Crystals that contain copper: maximum atomic spin moment, Fermi velocity and density of states near the Fermi level

VASP calculations with PW91 gave the maximum atomic spin moment, Fermi velocity and density of states near the Fermi level of the 7 crystals that contain copper set out in the table. Before these calculations, all structures were relaxed with PBEsol.

```
crystal,max. spin moment of an atom (μB),mean Fermi velocity (×10⁵ m/s),DOS within 0.2 eV of the Fermi level (states/eV per atom)
NiCu (Pmmn),0.3,2.3,1.0
CoCu3 (Cmmm),1.3,3.5,0.7
CoCuAg (P3m1),1.6,3.7,0.9
ScTiCu2 (Pmm2),0.3,2.0,0.9
CoCu (WC type),1.5,3.0,1.1
In2CoCu (P-6m2),0.7,3.3,0.7
FeCuSe2 (R-3m),2.4,3.5,0.8
```

Fermi velocity and maximum atomic spin moment broadly go together here: a higher Fermi velocity usually comes with a larger maximum atomic spin moment. CoCu3 goes against this: its Fermi velocity is higher than that of CoCu (3.5 ×10⁵ m/s against 3.0 ×10⁵ m/s), yet its maximum atomic spin moment is smaller (1.3 μB against 1.5 μB). Fermi velocity runs from 2.0 ×10⁵ m/s for ScTiCu2 up to 3.7 ×10⁵ m/s for CoCuAg.